## Computed maximum atomic spin moment and maximum gap near the Fermi level of selected point defects in crystals that contain oxygen

This table lists the maximum atomic spin moment and maximum gap near the Fermi level of 11 point defects in crystals that contain oxygen, calculated with PBE in SIESTA 5.4.2. Before the present calculations, each structure was relaxed with PBEsol.

| crystal | crystal structure | defect | max. spin moment of an atom (μB) | max. gap near the Fermi level (eV) |
|---|---|---|---|---|
| BaZrP2O8 | P-3m1 | Ge-doped, cell of 36 atoms | 0.5 | 3.9 |
| AlGaO3 | R-3 | Ga vacancy, cell of 39 atoms | 0.4 | 3.8 |
| LiNbO3 | R-3 | Mg-doped, cell of 40 atoms | 0.1 | 3.8 |
| YTaSi2O8 | I-4m2 | Ta-on-Si antisite (site 2 of 2), cell of 36 atoms | 0.2 | 3.2 |
| MgTa2O6 | Pmn2_1 | Mg vacancy, cell of 35 atoms | 0.3 | 3.0 |
| AlGa2InO6 | R3 | Ga vacancy (site 1 of 2), cell of 39 atoms | 0.5 | 2.4 |
| MgZnO2 | R-3m | Ag-doped, cell of 28 atoms | 0.3 | 1.4 |
| Mg3GaInO6 | R3m | P-doped, cell of 33 atoms | 0.6 | 1.3 |
| LiInO2 | R-3m | As-doped, cell of 28 atoms | 0.4 | 1.1 |
| Mg5ZnO6 | C2/m | 6.67% Au | 0.4 | 1.1 |
| AlGaCu2O4 | P-3m1 | Hg-doped, cell of 32 atoms | 0.1 | 0.9 |

Within the present data, the maximum gap near the Fermi level gives little indication of the maximum atomic spin moment. The maximum gap near the Fermi level ranges from 0.9 eV for Hg-doped AlGaCu2O4 to 3.9 eV for Ge-doped BaZrP2O8.